**Effective electron mass, band gap and effective hole mass of crystals of three elements**

This table covers 6 crystals of three elements. For each crystal it gives the effective electron mass, band gap and effective hole mass. The values come from calculations with TASK, run in GPAW. All structures had already been relaxed with r2SCAN+rVV10. This is a different method from the one used for the values.

```
crystal,electron mass (mₑ),band gap (eV),hole mass (mₑ)
Sn2TeSe (Pmn2_1),0.23,0.9,0.20
GeSn3Se4 (Cmc2_1),0.23,1.4,0.44
CdSnO2 (P4mm),0.38,1.2,0.76
B3PN2 (R32),1.01,2.5,0.86
B3AsN2 (R32),0.82,1.9,1.06
SnPbBr4 (P4/nmm),0.40,2.3,1.17
```

No crystal in the table has an effective hole mass above that of SnPbBr4, which is 1.17 mₑ. None has an effective hole mass below that of Sn2TeSe, which is 0.20 mₑ. Crystals with a larger effective hole mass mostly have a larger band gap as well. CdSnO2 and GeSn3Se4 go against this tendency. The effective hole mass of CdSnO2 is larger, at 0.76 mₑ against 0.44 mₑ. Yet its band gap is smaller, at 1.2 eV against 1.4 eV.